## Calculated density, volume per atom and formation energy of crystals that contain silicon

The values in the table come from PBEsol calculations in ABINIT and give the density, volume per atom and formation energy of 8 crystals that contain silicon.

| crystal | structure | density (g/cm³) | volume per atom (Å³) | formation energy (eV/atom) |
|---|---|---|---|---|
| TiMo2Si6 | C222 | 5.62 | 13.4 | −0.6147 |
| ZrSiO4 | P-4m2 | 5.08 | 10.0 | −2.6685 |
| NbAlSiC | P-3m1 | 4.95 | 13.4 | −0.0537 |
| ZrSiC2 | R3m | 4.53 | 13.1 | 0.0312 |
| Si3SnC2 | P321 | 4.34 | 14.5 | 0.2832 |
| Ti3SiGe4 | P-43m | 4.05 | 23.7 | 0.4790 |
| ZrSi | zinc blende | 3.65 | 27.2 | 0.4825 |
| SiGeS4 | I-4 | 2.80 | 22.6 | −0.5047 |

TiMo2Si6 has the highest density in the table, 5.62 g/cm³, and SiGeS4 has the lowest, 2.80 g/cm³. On the whole, the volume per atom falls as the density rises, with some exceptions. The tendency does not hold for TiMo2Si6 and ZrSiC2. With 5.62 g/cm³ against 4.53 g/cm³, TiMo2Si6 has the higher density, yet its volume per atom is larger: 13.4 Å³ against 13.1 Å³. Although the atoms of TiMo2Si6 take up more room than those of ZrSiC2, TiMo2Si6 has the higher density. The mean atomic mass explains this: 45.36 u for TiMo2Si6 against 35.83 u for ZrSiC2.